We calculated the density and mean nearest-neighbour distance of 17 crystals of two elements with rev-vdW-DF2, using CP2K. The results are collected in the table. The mean atomic mass column needs no calculation, since it follows from the formula alone.

| crystal | structure | density (g/cm³) | mean nearest-neighbour distance (Å) | mean atomic mass (u) |
|---|---|---|---|---|
| SiO2 | P3_121 | 2.7 | 1.6281 | 20.03 |
| GeC | Pmma | 5.5 | 1.9407 | 42.32 |
| Li3N | ReO3 type | 1.0 | 1.9442 | 8.71 |
| MgO | P4/mmm | 2.1 | 1.9982 | 20.15 |
| BAs | zinc blende | 5.1 | 2.0828 | 42.87 |
| WS3 | P4/nmm | 4.0 | 2.2230 | 70.00 |
| CoGe | P2_13 | 8.7 | 2.3766 | 65.78 |
| CdS | wurtzite | 4.6 | 2.5631 | 72.23 |
| As2Se3 | C2/m | 5.3 | 2.5677 | 77.35 |
| NiSb2 | Pnnm | 7.6 | 2.5790 | 100.74 |
| GeSe2 | CdI2 type | 5.5 | 2.6153 | 76.86 |
| TiOs | CsCl type | 13.5 | 2.6688 | 119.05 |
| NbAg | Pmma | 9.5 | 2.7716 | 100.39 |
| AgW | CsCl type | 14.7 | 2.7795 | 145.86 |
| InAu2 | I4/mmm | 14.4 | 2.8467 | 169.59 |
| CdTe | wurtzite | 5.5 | 2.8644 | 120.00 |
| Rb2O | antifluorite | 4.0 | 2.9402 | 62.31 |

No crystal in the table exceeds the mean nearest-neighbour distance of Rb2O, which is 2.9402 Å, and none falls below that of SiO2, which is 1.6281 Å. On the whole, a higher mean atomic mass goes together with a larger mean nearest-neighbour distance in this table. The tendency does not hold for NiSb2 and Rb2O. With 100.74 u against 62.31 u, NiSb2 has the higher mean atomic mass, but with 2.5790 Å against 2.9402 Å, its mean nearest-neighbour distance is smaller.